# Crystals of space group Pnma compared by band gap and density

The band gap and density of 12 crystals of space group Pnma were calculated with the unnamed code at the r2SCAN+D3(BJ)-ATM level and are collected in the table.

```
crystal   band gap (eV)  density (g/cm³)
PdGe               0.00             9.31
LaLuO3             4.65             8.26
SrHfO3             4.79             7.69
LaLuSe3            2.19             6.74
LaTiO3             0.00             6.39
LaScO3             4.51             5.82
LaLuS3             2.61             5.66
AgSbS              0.32             5.42
ZrS2               0.65             4.80
CsCSN              4.74             3.04
Li3PO4             6.79             2.50
SeC2S2N2           2.38             2.39
```

The band gap and the density do not appear to be related here in any clear way. For SrHfO3 and CsCSN the band gap is almost equal (4.79 eV, 4.74 eV), whereas the density is 7.69 g/cm³ for one and 3.04 g/cm³ for the other.